For 11 crystals of space group R3m that contain selenium, the density and lattice parameter a were calculated with optB88-vdW, using CP2K, and the results are collected in the following table.

| crystal | density (g/cm³) | a (Å) |
|---|---|---|
| Sc2TeSe2 | 4.75 | 3.9439 |
| ZnCdSe2 | 5.20 | 4.2199 |
| InSe | 5.22 | 4.1024 |
| NbSeS | 5.27 | 3.4253 |
| GeSb2Te2Se2 | 5.73 | 4.2348 |
| Ge2BiSbSe5 | 5.77 | 4.0851 |
| ZnBiAsSe | 5.77 | 4.1080 |
| NbSe2 | 6.03 | 3.5005 |
| MoSe2 | 6.53 | 3.3550 |
| TaSeS | 7.61 | 3.4094 |
| ReSeS | 8.52 | 3.2326 |

The density ranges from 4.75 g/cm³ for Sc2TeSe2 to 8.52 g/cm³ for ReSeS. Crystals with a larger lattice parameter a are generally found to have a lower density, although the trend is not followed in every case. An exception to this is found in GeSb2Te2Se2 and Sc2TeSe2. The lattice parameter a of GeSb2Te2Se2 is larger (4.2348 Å against 3.9439 Å), yet its density is higher, at 5.73 g/cm³ compared with 4.75 g/cm³. For the 3 crystals that contain sulfur, the density averages 7.13 g/cm³. The remaining crystals average 5.62 g/cm³.